## Density of states near the Fermi level and work function across films that contain ruthenium

Here are 13 films that contain ruthenium, each with its density of states near the Fermi level and work function. The numbers come from calculations with PBEsol, run in the unnamed plane-wave code.

```
crystal            crystal structure                     film  DOS within 0.2 eV of the Fermi level (states/eV per atom)  work function (eV)
Pt3Ru2(10-11)                   R-3m                    9.4 Å                                                      1.312               5.179
NiRu4(10-10)                       –  12 Å, Ni at the surface                                                      1.161               5.149
V2CoRuGe2(100)                Pmn2_1                    5.7 Å                                                      1.066               4.558
Ti2FeRu(110)                       –   8 Å, Ru at the surface                                                      0.737               4.774
Al3Ru4Mo(100)                 I4/mmm                    8.5 Å                                                      0.736               4.937
YRu2Si2(100)                  I4/mmm                    6.2 Å                                                      0.681               4.428
TiRu2Si(110)                 Heusler                    6.3 Å                                                      0.652               4.501
CaRuO3(100)                     Pnma                    8.3 Å                                                      0.567               4.530
Sc3AuRu2(101)                 P4/mmm                   12.3 Å                                                      0.535               3.443
Al6Rh5Ru5Ge4(110)                  –  10 Å, Ge at the surface                                                      0.469               4.887
Al4NiIr2Ru(10-10)               R-3m                    6.0 Å                                                      0.465               4.664
RuSn2(100)                    I4/mcm                    6.4 Å                                                      0.443               4.075
Mg3RuC4(100)                    Immm                    6.8 Å                                                      0.400               3.628
```

The density of states near the Fermi level and the work function mostly move together. A higher density of states near the Fermi level usually comes with a larger work function. Compare YRu2Si2(100) with Al6Rh5Ru5Ge4(110). The density of states near the Fermi level is 0.681 states/eV per atom for YRu2Si2(100) and 0.469 states/eV per atom for Al6Rh5Ru5Ge4(110). The work function is 4.428 eV for YRu2Si2(100) and 4.887 eV for Al6Rh5Ru5Ge4(110). So YRu2Si2(100) has the higher density of states near the Fermi level but the smaller work function. At the top of the density of states near the Fermi level scale sits Pt3Ru2(10-11), with 1.312 states/eV per atom. At the bottom sits Mg3RuC4(100), with 0.400 states/eV per atom.